The following table holds the density of states near the Fermi level and work function of 11 films that contain molybdenum. The values come from calculations in SIESTA 5.4.2 with AM05. Before these calculations, all structures had been relaxed with PBE.

```
crystal,crystal structure,film,DOS within 0.2 eV of the Fermi level (states/eV per atom),work function (eV)
TaMo2(110),Fmmm,6.6 Å,1.102,3.444
NbMoN2(11-20),P-6m2,5.9 Å,0.502,3.698
WMo(001),P2_1/m,15.6 Å,0.633,3.700
MoN(11-20),P6_3/mmc,5.7 Å,0.571,3.902
NbMo(010),Cmmm,4.6 Å,1.310,4.175
TiTa2W2Mo(010),–,"14 Å, Ti at the surface",1.114,4.230
Ta2RuW2Mo(010),–,"14 Å, Ru at the surface",0.648,4.253
WMoSi4(010),Cmmm,7.9 Å,0.503,4.313
CoNiCuMo(100),I-4m2,7.2 Å,1.042,4.329
TaWMo(010),–,"14 Å, Mo at the surface",0.640,4.351
Ta2ReW2Mo(010),–,"14 Å, Re at the surface",0.570,4.462
```

Ta2ReW2Mo(010) shows the largest work function in the table, 4.462 eV. The smallest work function, 3.444 eV, belongs to TaMo2(110). The table shows no clear relation between the work function and the density of states near the Fermi level.

For the 6 crystals that contain tungsten, the mean work function is 4.218 eV. The remaining entries average 3.910 eV. A similar work function does not imply a similar density of states near the Fermi level: TiTa2W2Mo(010) has 4.230 eV and 1.114 states/eV per atom, Ta2RuW2Mo(010) has 4.253 eV and 0.648 states/eV per atom.